Lattice parameter c and volume per atom for a set of crystals of space group P3m1 that contain tellurium

For 11 crystals of space group P3m1 that contain tellurium, the table gives lattice parameter c and volume per atom. The values come from r2SCAN+D4 calculations that I run in the unnamed code. The mean atomic mass is not a calculated result. It follows from the formula alone.

```json
[
  {"crystal": "Cd5HgTe4Se2", "c (Å)": 22.1546, "volume per atom (Å³)": 32.7, "mean atomic mass (u)": 119.25},
  {"crystal": "MgCd5Te4Se2", "c (Å)": 22.0945, "volume per atom (Å³)": 32.4, "mean atomic mass (u)": 104.56},
  {"crystal": "Ga3InTe4", "c (Å)": 17.2543, "volume per atom (Å³)": 31.9, "mean atomic mass (u)": 104.30},
  {"crystal": "ZnCd5Te4Se2", "c (Å)": 21.9903, "volume per atom (Å³)": 31.5, "mean atomic mass (u)": 107.98},
  {"crystal": "ZnCdTe2", "c (Å)": 22.1198, "volume per atom (Å³)": 31.5, "mean atomic mass (u)": 108.25},
  {"crystal": "BeCd5Te4Se2", "c (Å)": 21.9113, "volume per atom (Å³)": 30.6, "mean atomic mass (u)": 103.28},
  {"crystal": "AlGaTeSe", "c (Å)": 16.7666, "volume per atom (Å³)": 27.9, "mean atomic mass (u)": 75.82},
  {"crystal": "Al4Te2SeS", "c (Å)": 16.8539, "volume per atom (Å³)": 27.4, "mean atomic mass (u)": 59.27},
  {"crystal": "Ga3InTeSe3", "c (Å)": 16.6734, "volume per atom (Å³)": 27.3, "mean atomic mass (u)": 86.06},
  {"crystal": "Al4TeSe2S", "c (Å)": 16.6259, "volume per atom (Å³)": 25.8, "mean atomic mass (u)": 53.19},
  {"crystal": "Ga4TeSe2S", "c (Å)": 16.1822, "volume per atom (Å³)": 25.3, "mean atomic mass (u)": 74.56}
]
```

I see a tendency for the lattice parameter c to be larger in crystals whose volume per atom is larger. Compare Ga3InTe4 with ZnCd5Te4Se2. The volume per atom is 31.9 Å³ for Ga3InTe4 and 31.5 Å³ for ZnCd5Te4Se2. The lattice parameter c is 17.2543 Å and 21.9903 Å. So Ga3InTe4 has the larger volume per atom and yet the smaller lattice parameter c.

The mean lattice parameter c is 22.0541 Å among the crystals that contain cadmium (there are 5) and 16.7261 Å among the others. The lattice parameter c is largest for Cd5HgTe4Se2, at 22.1546 Å, and smallest for Ga4TeSe2S, at 16.1822 Å.